**Calculated density and mean nearest-neighbour distance for crystals that contain hafnium**

I ran 15 crystals that contain hafnium through VASP 6.6.1 at the r2SCAN level. The table gives their density and mean nearest-neighbour distance.

\begin{tabular}{lrr}
\hline
crystal & density (g/cm³) & mean nearest-neighbour distance (Å) \\
\hline
ZrHfS (Imm2) & 8.4 & 2.6301 \\
HfSi2GeTe8 (P3m1) & 2.8 & 2.5362 \\
Hf3TiAl2C2 (P3m1) & 8.7 & 2.3980 \\
ZrHf2TiO2 (C2/m) & 9.9 & 2.2689 \\
Hf5C2N3 (R-3m) & 13.4 & 2.2654 \\
Hf4CN3 (Cmmm) & 13.6 & 2.2598 \\
Zr3HfNbN5 (Imm2) & 8.7 & 2.2464 \\
Hf2NbCN2 (Imm2) & 11.8 & 2.2282 \\
Hf2Ti2CN3 (R3m) & 9.8 & 2.1906 \\
HfO2 (fluorite) & 11.0 & 2.1788 \\
Hf3V3C4 (P3m1) & 9.6 & 2.1228 \\
Y2HfO5 (Cmcm) & 5.9 & 2.1066 \\
HfTiRu2N2 (Pm) & 10.2 & 2.0771 \\
CaHfMoO6 (P312) & 5.7 & 1.9897 \\
ZrHf2TiO8 (I-42m) & 7.9 & 1.9721 \\
\hline
\end{tabular}

There is no clear trend between density and mean nearest-neighbour distance in these crystals. Of all these crystals, ZrHfS has the largest mean nearest-neighbour distance and ZrHf2TiO8 the smallest. The values are 2.6301 Å and 1.9721 Å.